### Calculated formation energy, density and mean nearest-neighbour distance of crystals that contain scandium

Calculations with MACE-MPA-0 in MACE 0.3.16 provided the formation energy, density and mean nearest-neighbour distance of the 13 crystals that contain scandium listed here. The mean atomic mass is not a calculated result but follows directly from the formula.

| crystal | structure | formation energy (eV/atom) | density (g/cm³) | mean atomic mass (u) | mean nearest-neighbour distance (Å) |
|---|---|---|---|---|---|
| BaScGa8 | C2/m | −0.336 | 5.88 | 74.0 | 2.6916 |
| YSc2TiO6 | P4/mmm | −2.692 | 4.17 | 32.3 | 2.1625 |
| Sc2Ga3InN6 | Pm | −0.590 | 6.33 | 41.5 | 2.1471 |
| ScAlN2 | R-3m | −1.551 | 4.16 | 25.0 | 2.1267 |
| YScO3 | R3c | −3.671 | 4.57 | 36.4 | 2.1189 |
| Sc3Al3Ga2N8 | Cm | −1.137 | 4.85 | 29.2 | 2.0524 |
| Sc3Zn2InO8 | Cm | −2.654 | 4.68 | 36.3 | 2.0448 |
| ScGa3N4 | P-6m2 | −0.637 | 5.48 | 38.8 | 2.0121 |
| ScTi2AlO6 | P4/mmm | −2.254 | 3.98 | 26.4 | 2.0100 |
| LuScAl2O6 | I-42m | −3.327 | 6.31 | 37.0 | 1.9365 |
| ScAl2InO6 | P2_1/c | −2.750 | 4.59 | 31.0 | 1.8533 |
| ScAlBN3 | P3m1 | −1.013 | 3.37 | 20.8 | 1.7716 |
| ScIn2B3N6 | P31m | −0.220 | 5.26 | 32.6 | 1.7018 |

The highest density belongs to Sc2Ga3InN6 (6.33 g/cm³). The lowest belongs to ScAlBN3 (3.37 g/cm³). The density and the mean atomic mass tend to rise together: a higher density usually comes with a higher mean atomic mass. The tendency fails for Sc3Al3Ga2N8 and YScO3. Although Sc3Al3Ga2N8 has the higher density, 4.85 g/cm³ against 4.57 g/cm³, its mean atomic mass of 29.2 u is lower than the 36.4 u of YScO3. Because its volume per atom of 13.21 Å³ exceeds the 10.01 Å³ of Sc3Al3Ga2N8, YScO3 has the lower density, although its atoms are heavier on average. Of the crystals in the table, 4 contain gallium. Their mean density is 5.63 g/cm³, while the others average 4.57 g/cm³.